### Tabulated mean nearest-neighbour distance, density and band gap of crystals that contain yttrium

For 15 crystals that contain yttrium, the mean nearest-neighbour distance, density and band gap were calculated with PBE in VASP 6.6.1. The results are given in the following table. Calculated with PBE, band gaps usually come out smaller than in measurement.

```
crystal	structure	mean nearest-neighbour distance (Å)	density (g/cm³)	band gap (eV)
SrY2Si2	P4mm	2.867	2.897	0.000
YAl2Ge2	P-3m1	2.644	4.550	0.000
YPdBi	half-Heusler	2.914	8.812	0.000
LaYGa4Rh6	P6/mmm	2.632	8.842	0.000
YCo6Ge6	P6/mmm	2.466	8.249	0.000
YAl2P	P6_222	2.565	3.475	0.000
Y4GaPd4Bi	P4/m	2.847	7.909	0.000
YScInN3	Cmmm	2.273	6.083	0.624
YMn2O4	C2/c	2.022	4.740	0.693
YSc2InN4	Cmmm	2.324	5.688	0.783
YSc3In2N6	Cm	2.262	5.901	0.975
YAl4GaN6	Cm	1.927	4.061	2.752
Y2Zr2O7	Fd-3m	2.145	5.345	2.877
LaYNb2O8	C2	1.970	5.587	3.795
La3YO6	R-3	2.320	5.659	3.868
```

The largest mean nearest-neighbour distance in the table belongs to YPdBi (2.914 Å). The smallest belongs to YAl4GaN6 (1.927 Å). The data indicate that mean nearest-neighbour distance and band gap tend to move in opposite directions. A larger mean nearest-neighbour distance is mostly accompanied by a smaller band gap. One exception is La3YO6, compared with YMn2O4. Although the mean nearest-neighbour distance of La3YO6 is larger (2.320 Å against 2.022 Å), its band gap (3.868 eV) is larger than that of YMn2O4 (0.693 eV). The comparison of YSc2InN4 with YScInN3 also runs counter to the tendency, since YSc2InN4 has a larger mean nearest-neighbour distance than YScInN3, 2.324 Å against 2.273 Å, but its band gap of 0.783 eV is larger than the 0.624 eV found for YScInN3.